Calculated maximum zone-centre phonon frequency without LO shift, lattice parameter a and minimum optical phonon frequency of crystals of space group P-4m2 that contain sulfur

The following table lists 17 crystals of space group P-4m2 that contain sulfur together with their maximum zone-centre phonon frequency without LO shift, lattice parameter a and minimum optical phonon frequency, values that were obtained from MACE-MPA-0 calculations carried out in MACE.

| crystal | max. phonon at Γ, no LO shift (cm⁻¹) | a (Å) | min. optical phonon at Γ (cm⁻¹) |
|---|---|---|---|
| La2MoSbS2 | 217 | 3.961 | 31.0 |
| HgPbS2 | 217 | 4.447 | 21.5 |
| CdHgTeS | 234 | 4.452 | 18.8 |
| ZnHgTeS | 248 | 4.267 | 15.2 |
| CuHgTeS | 250 | 4.118 | 15.3 |
| TiNbS4 | 252 | 4.267 | 51.2 |
| CdHgS2 | 255 | 4.233 | 33.3 |
| Zn2SeS | 264 | 3.952 | 78.1 |
| CdZnS2 | 288 | 3.998 | 67.9 |
| YTaS4 | 314 | 4.375 | -26.0 |
| Hf3SnS8 | 320 | 4.373 | -33.2 |
| ZrHf2NbS8 | 321 | 4.368 | -26.7 |
| Zr2HfGeS8 | 324 | 4.369 | -39.7 |
| Zr3HfS8 | 330 | 4.413 | -36.0 |
| Ga3CuP2S2 | 346 | 3.873 | 64.8 |
| ZnBeS2 | 512 | 3.632 | 139.2 |
| Al2CS | 648 | 3.462 | 193.7 |

Of all the crystals listed, Al2CS shows the highest minimum optical phonon frequency (193.7 cm⁻¹), while the lowest minimum optical phonon frequency belongs to Zr2HfGeS8 (-39.7 cm⁻¹). Broadly speaking, the minimum optical phonon frequency falls as the lattice parameter a rises in this set, so that crystals with a larger lattice parameter a mostly show a lower minimum optical phonon frequency.

The comparison between HgPbS2 and ZrHf2NbS8 does not fit this picture. The lattice parameter a of HgPbS2 is 4.447 Å, larger than the 4.368 Å of ZrHf2NbS8, but the minimum optical phonon frequency of HgPbS2 is higher, at 21.5 cm⁻¹ compared with -26.7 cm⁻¹. Another case runs against the trend. Although the lattice parameter a of CdHgTeS is larger than that of Zr2HfGeS8 (4.452 Å versus 4.369 Å), the minimum optical phonon frequency of CdHgTeS is higher, at 18.8 cm⁻¹ compared with -39.7 cm⁻¹. For the 4 crystals that contain hafnium, the minimum optical phonon frequency averages -33.9 cm⁻¹, whereas for the remaining crystals it averages 54.2 cm⁻¹. It should be borne in mind that the negative phonon frequencies in the table are imaginary frequencies, and that each of them indicates that the structure, as given, is not a stable one.